The following table gives distance to the site's neighbours and change in volume per atom for 15 tin-doped crystals, as calculated by UPET at the PET-OMat-S level.

| crystal | crystal structure | defect | mean distance to neighbours (Å) | change in volume (%) |
|---|---|---|---|---|
| Ti3In | P6_3/mmc | Sn-doped, cell of 24 atoms | 2.952 | -0.141 |
| Si2Ge | C2/m | Sn-doped, cell of 24 atoms | 2.556 | 2.706 |
| Li2PNO2 | Cmc2_1 | Sn-doped, cell of 36 atoms | 1.993 | 6.139 |
| ZnIn4CdS8 | I-4m2 | Sn-doped, cell of 28 atoms | 2.663 | 0.452 |
| Na3CoO3 | I-43m | Sn-doped, cell of 28 atoms | 2.022 | 0.455 |
| LiAlS2 | R3m | Sn-doped, cell of 28 atoms | 2.663 | 3.670 |
| TaV2 | cubic Laves | Sn-doped, cell of 24 atoms | 3.029 | 0.391 |
| GdPtBi | half-Heusler | Sn-doped, cell of 24 atoms | 2.856 | -0.538 |
| LiAsF6 | R-3 | Sn-doped, cell of 32 atoms | 1.992 | 11.345 |
| Mn2IrGe | F-43m | Sn-doped, cell of 32 atoms | 2.657 | 1.645 |
| Al4GaSb2As3 | R3m | Sn-doped, cell of 30 atoms | 2.764 | 1.869 |
| GaIn4Sb3As2 | R3m | Sn-doped, cell of 30 atoms | 2.781 | 0.605 |
| GaP | zinc blende | Sn-doped, cell of 32 atoms | 2.525 | 1.593 |
| SrCuP | P6_3/mmc | Sn-doped, cell of 24 atoms | 2.589 | 4.124 |
| ZnSiP2 | I-42d | Sn-doped, cell of 32 atoms | 2.490 | 2.378 |

Of all entries, Sn-doped TaV2 has the largest distance to the site's neighbours, at 3.029 Å, and Sn-doped LiAsF6 the smallest, at 1.992 Å. The data show a general tendency for change in volume per atom to fall as distance to the site's neighbours rises. One exception: distance to the site's neighbours is 2.663 Å for Sn-doped LiAlS2 and 2.022 Å for Sn-doped Na3CoO3, while change in volume per atom is 3.670 % for Sn-doped LiAlS2 and 0.455 % for Sn-doped Na3CoO3, so the change in volume per atom of Sn-doped LiAlS2 is larger despite its larger distance to the site's neighbours.